For 7 crystals of space group Pm-3n that contain molybdenum, the lattice parameter a, density and formation energy listed in the table are results of calculations carried out with UPET 0.3.1 at the PET-OMAD-S level. The mean atomic mass given in the table is not a calculated result but follows directly from the chemical formula.

| crystal | a (Å) | density (g/cm³) | formation energy (eV/atom) | mean atomic mass (u) |
|---|---|---|---|---|
| Mo3Ge | 4.9055 | 10.1 | -0.2093 | 90.12 |
| AgMo3 | 4.9780 | 10.7 | 0.3711 | 98.93 |
| GaMo3 | 4.9105 | 10.0 | -0.1908 | 89.39 |
| Mo3Sn | 5.0612 | 10.4 | 0.0157 | 101.64 |
| AlMo3 | 4.9188 | 8.8 | -0.2360 | 78.71 |
| Mo3Si | 4.8599 | 9.1 | -0.3689 | 78.98 |
| PtMo3 | 4.9553 | 13.2 | -0.1191 | 120.73 |

- Taken together, the entries show the formation energy growing with the lattice parameter a in most cases, so that a larger lattice parameter a mostly goes with a higher formation energy.
- A counterexample is provided by Mo3Sn, whose lattice parameter a is larger than that of AgMo3 (5.0612 Å against 4.9780 Å) while its formation energy is lower (0.0157 eV/atom against 0.3711 eV/atom).
- Along the series Mo3Si -0.3689 eV/atom, Mo3Ge -0.2093 eV/atom, Mo3Sn 0.0157 eV/atom, where only one element changes down a group of the periodic table, the formation energy rises at every step.